### Crystals that contain gold: mean nearest-neighbour distance, formation energy, maximum zone-centre phonon frequency without LO shift and minimum optical phonon frequency

The mean nearest-neighbour distance, formation energy, maximum zone-centre phonon frequency without LO shift and minimum optical phonon frequency of 18 crystals that contain gold were calculated with PET-OMat-S, using UPET, and are collected in the table.

```
crystal     structure  mean nearest-neighbour distance (Å)  formation energy (eV/atom)  max. phonon at Γ, no LO shift (cm⁻¹)  min. optical phonon at Γ (cm⁻¹)
AuSi4            Ccce                                2.461                       0.270                                369.85                           −29.14
Au5Pt3           P4mm                                2.849                       0.010                                160.46                            23.52
Au7Pd           Fm-3m                                2.918                      −0.054                                151.41                            55.31
AgAu2Sn         P-6m2                                2.802                      −0.055                                154.09                            69.37
AuRuGe2        Pmn2_1                                2.513                      −0.060                                238.82                            52.55
In8AuSb          C222                                2.928                      −0.067                                121.82                            15.10
CoAuSi4          R-3m                                2.360                      −0.117                                345.83                            41.97
InAu2Sb        P2_1/m                                2.846                      −0.127                                134.05                            30.19
Zn2NiAuGe2        R3m                                2.454                      −0.135                                249.51                            45.34
Mn2AlAu          Pmmm                                2.672                      −0.135                                285.00                           119.83
Zn3Ni3AuPt      P-4m2                                2.648                      −0.221                                219.14                            77.94
LiInAuSn        F-43m                                3.014                      −0.234                                209.01                            58.63
Ni2AuPtSi2       P3m1                                2.341                      −0.309                                372.65                            75.45
Li4InAuGe2       R-3m                                2.683                      −0.321                                347.16                            33.22
AuPd5Sn2         Amm2                                2.822                      −0.426                                182.40                            42.36
Al2AuPd       Heusler                                2.715                      −0.578                                234.79                            80.19
ScAu2          I4/mmm                                2.886                      −0.836                                206.83                            87.66
LaAu             Cmcm                                3.169                      −0.851                                111.57                            57.59
```

Of all the entries, LaAu has the largest mean nearest-neighbour distance, at 3.169 Å. The smallest is that of Ni2AuPtSi2, at 2.341 Å. There is a general tendency for the mean nearest-neighbour distance to decrease as the maximum zone-centre phonon frequency without LO shift increases. Compare LiInAuSn with InAu2Sb: the maximum zone-centre phonon frequency without LO shift is 209.01 cm⁻¹ and 134.05 cm⁻¹ respectively, so LiInAuSn has the higher maximum zone-centre phonon frequency without LO shift, yet its mean nearest-neighbour distance is larger (3.014 Å against 2.846 Å). Negative values in the phonon table are to be read as imaginary frequencies. Their presence shows that the structure, as given, is unstable.